SevenNet calculations at the SevenNet-0 level were carried out for 11 point defects in crystals that contain hafnium, and the resulting distance to the site's neighbours and change in volume per atom are tabulated below.

\begin{tabular}{lrrrr}
\hline
crystal & crystal structure & defect & mean distance to neighbours (Å) & change in volume (\%) \\
\hline
HfSnO4 & Cmmm & N-doped, cell of 24 atoms & 2.0676 & 0.929 \\
HfPtSi & Pnma & 25\% Ag & 2.8860 & 1.404 \\
Hf8CN4 & R-3m & As-doped, cell of 26 atoms & 2.4974 & 4.484 \\
HfN & zinc blende & Nb-doped, cell of 32 atoms & 2.2479 & -0.327 \\
HfO2 & P2\_1/c & 25\% Nb & 2.1607 & -0.262 \\
La2MgHfO6 & P2\_1/c & 4.17\% N & 2.2712 & 0.582 \\
ZrHfSi2O8 & I-4 & N-doped, cell of 24 atoms & 1.7501 & 0.607 \\
HfAl2 & P6\_3/mmc & Ta-doped, cell of 36 atoms & 3.0928 & -0.796 \\
Zr3Hf2N5 & C2/m & 20\% C & 2.2945 & 1.426 \\
Sr2HfRuO6 & I4/m & 16.7\% N & 2.0215 & 1.054 \\
HfC & rock salt & 3.7\% F & 2.4623 & 0.105 \\
\hline
\end{tabular}

No systematic connection is found between the change in volume per atom and the distance to the site's neighbours of the crystals listed.